### Table of maximum shift of a host atom, defect formation energy and gap between filled and empty levels for oxygen interstitials

For this exercise we computed the maximum shift of a host atom, defect formation energy and gap between filled and empty levels of 9 oxygen interstitials with PBEsol, using VASP, and collected the results in the following table.

| crystal | crystal structure | defect | max. shift of a host atom (Å) | defect formation energy (eV) | gap between filled and empty levels (eV) |
|---|---|---|---|---|---|
| NbCoSn | I-4m2 | O interstitial, −1.5% biaxial strain in the (001) plane, cell of 25 atoms | 0.18 | −0.488 | 0.182 |
| Na3Ag3I2O2 | P-4m2 | O interstitial, cell of 31 atoms | 0.50 | 0.167 | 0.540 |
| Si5SnN8 | R-3m | O interstitial, cell of 29 atoms | 0.50 | 0.289 | 2.069 |
| Al5GaN6 | P3m1 | O interstitial, cell of 49 atoms | 0.55 | 1.232 | 3.431 |
| LiNbZnO4 | P4_122 | O interstitial, cell of 29 atoms | 0.76 | 1.302 | 2.288 |
| MgAlInO4 | R3m | O interstitial, cell of 29 atoms | 0.82 | 1.744 | 2.138 |
| MgGeO3 | R32 | O interstitial, cell of 41 atoms | 0.70 | 2.041 | 2.947 |
| ZrO2 | rutile | O interstitial, cell of 25 atoms | 0.71 | 6.250 | 3.645 |
| C | diamond | O interstitial, cell of 33 atoms | 0.40 | 7.552 | 3.749 |

Crystals with a larger gap between filled and empty levels tend to have a higher defect formation energy as well. You can see an exception in the O interstitial in Al5GaN6 and the O interstitial in MgAlInO4: the O interstitial in Al5GaN6 has the larger gap between filled and empty levels of the two, 3.431 eV compared with 2.138 eV, and still its defect formation energy (1.232 eV) is lower than that of the O interstitial in MgAlInO4 (1.744 eV). Of all the crystals here, the O interstitial in C has the largest gap between filled and empty levels (3.749 eV), while the O interstitial in NbCoSn has the smallest (0.182 eV).